**Computed Debye temperature, Young's modulus and Poisson's ratio for crystals of space group Fmmm**

We calculated the Debye temperature, Young's modulus and Poisson's ratio of 7 crystals of space group Fmmm with PET-OMAD-S in UPET 0.3.1 and list the results below. Unlike the other columns, the mean atomic mass comes from the formula, not from the calculations.

```
crystal,mean atomic mass (u),elastic Debye temperature (K),Young's modulus (GPa),Poisson's ratio
Pt6Si2Ge,144.4,241.25,137.0,0.3904
TaW2,182.9,290.21,242.1,0.3403
Nb2W3,147.5,300.59,209.3,0.3442
NbMo2,94.9,367.41,203.3,0.3474
TaW2Si6,79.7,544.52,363.9,0.1984
NbW2Si6,69.9,574.04,354.6,0.1978
VW2Si6,65.2,610.80,378.0,0.1885
```

The Debye temperature ranges from 241.25 K for Pt6Si2Ge to 610.80 K for VW2Si6. Ordered by mean atomic mass, the crystals fall roughly into the reverse order of Debye temperature. The trend does not hold for TaW2 relative to Pt6Si2Ge. The mean atomic mass is higher for TaW2 (182.9 u) than for Pt6Si2Ge (144.4 u), while the Debye temperature is higher for TaW2 (290.21 K) than for Pt6Si2Ge (241.25 K).